For this exercise I calculated the Poisson's ratio, Young's modulus and volume per atom of 11 crystals that contain arsenic with r2SCAN, running GPAW 26.7.0, and collected the results in the table below. I did not calculate the mean atomic mass. It comes directly from the chemical formula.

```
crystal            Poisson's ratio  Young's modulus (GPa)  mean atomic mass (u)  volume per atom (Å³)
AlB3As4 (Amm2)              0.1920                 208.13                 44.89                16.056
Zn3Al3As2PS3 (Cm)           0.2724                 106.18                 46.17                20.807
BeSiAs2 (I-42d)             0.2000                 152.27                 46.74                19.022
Si3As4 (P-43m)              0.2161                 112.55                 54.85                21.652
GaAlAs2 (I-42d)             0.2473                 114.28                 61.64                22.928
ZnGeAs2 (I-42d)             0.2402                 110.71                 71.96                22.474
Zn2GeSnAs4 (I-4)            0.2506                  99.69                 77.72                23.806
Sr3AsBr3 (Pm-3m)            0.2370                  51.56                 82.50                34.998
RuAs2 (Pnnm)                0.2056                 285.85                 83.64                16.878
In4SbAs3 (P-43m)            0.2911                  67.45                100.73                29.966
TaAs (NiAs type)            0.2590                 262.22                127.94                17.347
```

The Young's modulus ranges from 51.56 GPa for Sr3AsBr3 up to 285.85 GPa for RuAs2. A larger volume per atom tends to come with a lower Young's modulus here, although the pattern is not strict. Among the exceptions I count GaAlAs2 and Zn3Al3As2PS3. Here the crystal with the larger volume per atom, GaAlAs2 (22.928 Å³ against 20.807 Å³), has the higher Young's modulus (114.28 GPa against 106.18 GPa).